### Elemental crystals, mean nearest-neighbour distance, Fermi velocity and density

12 elemental crystals, mean nearest-neighbour distance, Fermi velocity and density. All values calculated with RPBE in SIESTA 5.4.2. Volumes from RPBE are usually slightly above measured values, which makes densities slightly too low.

\begin{tabular}{lrrrr}
\hline
crystal & structure & mean nearest-neighbour distance (Å) & mean Fermi velocity (×10⁵ m/s) & density (g/cm³) \\
\hline
Co & fcc & 2.5144 & 3.71 & 8.706 \\
Ru & hcp & 2.6758 & 6.54 & 11.986 \\
Ir & hcp & 2.7494 & 5.15 & 21.579 \\
Pt & fcc & 2.8193 & 3.91 & 20.444 \\
Ti & bcc & 2.8496 & 2.83 & 4.462 \\
Nb & bcc & 2.8860 & 5.42 & 8.337 \\
Au & bcc & 2.8952 & 13.86 & 17.507 \\
Ti & hcp & 2.9127 & 2.70 & 4.420 \\
Li & bcc & 2.9952 & 8.49 & 0.557 \\
Sb & Pm-3m & 3.1366 & 15.55 & 6.552 \\
Sc & bcc & 3.2181 & 2.19 & 2.910 \\
Mg & fcc & 3.2316 & 11.45 & 1.691 \\
\hline
\end{tabular}

Crystals with a higher density mostly have a smaller mean nearest-neighbour distance. One exception: Pt, with density 20.444 g/cm³, has a mean nearest-neighbour distance of 2.8193 Å, while Co, with density 8.706 g/cm³, has 2.5144 Å. So Pt has the higher density but its mean nearest-neighbour distance is larger. Mean nearest-neighbour distance ranges from 2.5144 Å for Co to 3.2316 Å for Mg.